The following table gives density and mean nearest-neighbour distance for 9 crystals of space group R-3m. These are calculated values, obtained with SevenNet 0.13.0 at the SevenNet-l3i5 level. Mean atomic mass is included for reference. It is set by the formula and is not a calculated quantity.

```
crystal     density (g/cm³)  mean atomic mass (u)  mean nearest-neighbour distance (Å)
ZnNiO2                  6.6                  39.0                                2.130
AlNi                    5.7                  42.8                                2.507
MgCdS2                  4.3                  50.2                                2.667
Mn2CdNi4Si              8.0                  60.6                                2.419
MgZnSe2                 5.1                  61.9                                2.710
Sn2SeS                  5.5                  87.1                                2.954
CoNiW2Si2              10.2                  90.2                                2.390
RuMo                   11.0                  98.5                                2.763
GeSnTe2                 6.2                 111.6                                3.073
```

Of the crystals listed, GeSnTe2 has the largest mean nearest-neighbour distance (3.073 Å) and ZnNiO2 the smallest (2.130 Å). Crystals whose mean atomic mass is higher mostly show a larger mean nearest-neighbour distance as well. CoNiW2Si2 and MgCdS2 are an exception: the mean atomic mass of CoNiW2Si2 is higher (90.2 u against 50.2 u), but its mean nearest-neighbour distance of 2.390 Å is smaller than that of MgCdS2 (2.667 Å).